The table below lists 10 point defects in crystals that contain silicon with their maximum gap near the Fermi level and distance to the site's neighbours, all calculated with r2SCAN in VASP 6.6.1.

| crystal | crystal structure | defect | max. gap near the Fermi level (eV) | mean distance to neighbours (Å) |
|---|---|---|---|---|
| SiGe2Sn3N8 | Pm | 16.7% V | 1.1 | 1.865 |
| Si3Ge3N8 | R3 | Ga-doped, cell of 28 atoms | 3.4 | 1.894 |
| Zn4Si3GeN8 | P-4 | Mg-doped, cell of 32 atoms | 3.5 | 2.049 |
| MgSiN2 | Pna2_1 | 12.5% Sb | 2.3 | 2.063 |
| Si7SnC8 | Cm | Sb-doped, cell of 32 atoms | 1.9 | 2.092 |
| ScNbSi2O8 | I-4m2 | Ta-doped, cell of 48 atoms | 3.3 | 2.115 |
| Ag2HgSiSe2S2 | C2 | Br-doped, cell of 32 atoms | 0.4 | 2.304 |
| SiGe5 | C2/m | Ga-doped, cell of 24 atoms | 0.3 | 2.426 |
| BaSi2 | Pnma | Pt-doped, cell of 24 atoms | 0.5 | 2.504 |
| Mg8SiGe3 | Pm-3m | Sb-doped, cell of 24 atoms | 0.3 | 2.912 |

A close match in distance to the site's neighbours does not mean a close maximum gap near the Fermi level. Sb-doped Si7SnC8 and Ta-doped ScNbSi2O8 have 2.092 Å and 2.115 Å, but 1.9 eV and 3.3 eV. There is a tendency for the maximum gap near the Fermi level to be smaller where the distance to the site's neighbours is larger.

Compare Ta-doped ScNbSi2O8 with SiGe2Sn3N8 with 16.7% V: at 2.115 Å against 1.865 Å, the distance to the site's neighbours of Ta-doped ScNbSi2O8 is larger, while its maximum gap near the Fermi level of 3.3 eV is larger than the 1.1 eV of SiGe2Sn3N8 with 16.7% V. Split the table into the 4 crystals that contain nitrogen and the others: the mean maximum gap near the Fermi level is 2.6 eV for the first group and 1.1 eV for the second.